The lattice parameter a, density and maximum zone-centre phonon frequency without LO shift shown below were not measured but calculated, with MACE-MPA-0 in MACE, for 6 crystals of the CsCl type that contain silicon.

```
crystal  a (Å)  density (g/cm³)  max. phonon at Γ, no LO shift (cm⁻¹)
IrSi      2.98            13.78                                    93
OsSi      2.95            14.11                                   199
MnSi      2.77             6.48                                   217
RuSi      2.93             8.50                                   244
NiSi      2.81             6.47                                   254
CoSi      2.75             6.94                                   296
```

Of all the crystals listed, CoSi has the highest maximum zone-centre phonon frequency without LO shift (296 cm⁻¹) and IrSi the lowest (93 cm⁻¹). The maximum zone-centre phonon frequency without LO shift and the lattice parameter a generally move in opposite directions here: where the maximum zone-centre phonon frequency without LO shift is higher, the lattice parameter a is usually smaller. An exception can be found in RuSi and MnSi. With 244 cm⁻¹, RuSi has a higher maximum zone-centre phonon frequency without LO shift than MnSi with 217 cm⁻¹, yet its lattice parameter a (2.93 Å) is larger than the lattice parameter a of MnSi (2.77 Å).